Calculated lattice parameter c and volume per atom of crystals of space group Pna2_1

Calculated with PET-OMAD-S in UPET, the lattice parameter c and volume per atom of 16 crystals of space group Pna2_1 are collected in the table below.

| crystal | c (Å) | volume per atom (Å³) |
|---|---|---|
| ScBN2 | 4.5999 | 9.02 |
| GaCuO2 | 5.4197 | 11.71 |
| NaGaO2 | 5.3216 | 13.28 |
| ScGaN2 | 5.1280 | 12.64 |
| CdSb2 | 6.1983 | 35.12 |
| MgSiSb2 | 7.1784 | 29.87 |
| ZnSnN2 | 5.4667 | 13.41 |
| BeSiN2 | 4.6740 | 8.35 |
| ScInN2 | 5.5007 | 14.79 |
| MgSiP2 | 6.3300 | 20.85 |
| InAlN2 | 5.3684 | 12.73 |
| ZnGeN2 | 5.1860 | 11.32 |
| LiGaS2 | 6.2075 | 19.76 |
| LiInSe2 | 6.8144 | 25.89 |
| ZnCl2 | 6.1222 | 25.61 |
| MgSiAs2 | 6.6103 | 23.48 |

Of all entries, MgSiSb2 shows the largest lattice parameter c and ScBN2 the smallest, with 7.1784 Å and 4.5999 Å respectively. Taken over the whole table, a larger lattice parameter c is mostly found together with a larger volume per atom.

With a volume per atom of 35.12 Å³, CdSb2 exceeds MgSiAs2 (23.48 Å³) in this respect, yet the lattice parameter c of CdSb2, 6.1983 Å, is smaller than that of MgSiAs2, 6.6103 Å. For MgSiP2 6.3300 Å, MgSiAs2 6.6103 Å, MgSiSb2 7.1784 Å, which differ only in one element taken further down its group, the lattice parameter c goes up at each step.